The table below lists the Young's modulus, transverse speed of sound and volume per atom of 16 crystals of four elements, all calculated with PET-OMat-S in UPET.

| crystal | structure | Young's modulus (GPa) | transverse speed of sound (km/s) | volume per atom (Å³) |
|---|---|---|---|---|
| TiCrAlC | P-3m1 | 260.1 | 4.866 | 12.538 |
| Mg4SiGe3N8 | P1 | 225.3 | 4.738 | 11.764 |
| SiGe4Sn3C8 | Fmm2 | 279.2 | 4.443 | 13.437 |
| TiW2CN2 | P-6m2 | 567.1 | 4.357 | 10.260 |
| Hf2TiNbO8 | C2/m | 239.7 | 3.579 | 12.132 |
| Al2In2AsN5 | R3m | 132.2 | 3.071 | 13.482 |
| Mn2Fe3Ni4Pt3 | Pm | 316.9 | 3.066 | 11.826 |
| ZrNbSiGe | R3m | 123.1 | 2.707 | 18.825 |
| BaScSiH | P-6m2 | 64.9 | 2.584 | 22.730 |
| MnFePdPt | Pmm2 | 183.8 | 2.436 | 14.415 |
| TiAgRuW | P4mm | 157.6 | 2.304 | 16.295 |
| Sc4Au4Ge3Sn | P-43m | 95.1 | 2.057 | 21.291 |
| In3Ni6CuAu2 | Pmm2 | 107.3 | 2.023 | 16.412 |
| Ga2In3Sb4As | Imm2 | 55.0 | 2.009 | 32.482 |
| NiPdTeSe | P3m1 | 46.3 | 1.404 | 18.711 |
| NaEuInHg | P4/nmm | 31.5 | 1.301 | 28.204 |

In general, a higher Young's modulus goes along with a smaller volume per atom in this set. The tendency does not hold for every pair. SiGe4Sn3C8 has the higher Young's modulus (279.2 GPa against 225.3 GPa for Mg4SiGe3N8), yet its volume per atom of 13.437 Å³ is larger than that of Mg4SiGe3N8, at 11.764 Å³. At one end of the range stands TiW2CN2, whose Young's modulus of 567.1 GPa is the highest in the table, and at the other end NaEuInHg, with 31.5 GPa.